This file covers 7 films with (001) faces. Their work function and density of states near the Fermi level are results of calculations with LDA in GPAW, not measured values. Before the present calculations, each structure was relaxed with PBE.

<table>
<tr><th>crystal</th><th>crystal structure</th><th>film</th><th>work function (eV)</th><th>DOS within 0.2 eV of the Fermi level (states/eV per atom)</th></tr>
<tr><td>TiSi2(001)</td><td>Fddd</td><td>10.7 Å</td><td>3.9</td><td>0.6</td></tr>
<tr><td>TiSi(001)</td><td>Pnma</td><td>10.0 Å</td><td>4.3</td><td>0.9</td></tr>
<tr><td>Ti3Al2Ga(001)</td><td>P2/m</td><td>13.9 Å</td><td>4.6</td><td>1.1</td></tr>
<tr><td>ScAg2(001)</td><td>I4/mmm</td><td>9.0 Å</td><td>4.8</td><td>1.0</td></tr>
<tr><td>InAuSn(001)</td><td>C2/m</td><td>11.6 Å</td><td>4.4</td><td>0.5</td></tr>
<tr><td>Ta2NbC3(001)</td><td>Immm</td><td>9.5 Å</td><td>4.4</td><td>0.4</td></tr>
<tr><td>Pt(001)</td><td>fcc</td><td>7.9 Å</td><td>6.1</td><td>1.9</td></tr>
</table>

The work function ranges from 3.9 eV for TiSi2(001) to 6.1 eV for Pt(001). As a tendency, the work function is larger for crystals whose density of states near the Fermi level is higher. TiSi2(001) and Ta2NbC3(001) run against the tendency: with a density of states near the Fermi level of 0.6 states/eV per atom against 0.4 states/eV per atom, TiSi2(001) has the higher density of states near the Fermi level, whereas its work function, 3.9 eV against 4.4 eV, is smaller. Separating the 3 crystals that contain titanium from the others gives mean values of the work function of 4.3 eV and 4.9 eV, respectively.